Listed: 10 crystals of two elements, with their minimum direct gaps from LDA calculations in VASP 6.6.1. The geometries used here come from a relaxation with PBEsol. No calculation is needed for the mean atomic mass, which follows from the formula.

| crystal | structure | minimum direct gap (eV) | mean atomic mass (u) |
|---|---|---|---|
| CsF | rock salt | 5.48 | 76.0 |
| HfO2 | rutile | 3.78 | 70.2 |
| CaI2 | Pnnm | 3.22 | 98.0 |
| SrO | rock salt | 3.18 | 51.8 |
| PbI2 | rutile | 2.05 | 153.7 |
| TiO2 | rutile | 1.79 | 26.6 |
| ZnS | NiAs type | 1.66 | 48.7 |
| AuCl | I4_1/amd | 1.38 | 116.2 |
| CuCl | zinc blende | 0.54 | 49.5 |
| GeTe | R3m | 0.50 | 100.1 |

CsF has the largest minimum direct gap in the table, 5.48 eV, and GeTe the smallest, 0.50 eV. Sorting by minimum direct gap gives no clear order in the mean atomic mass.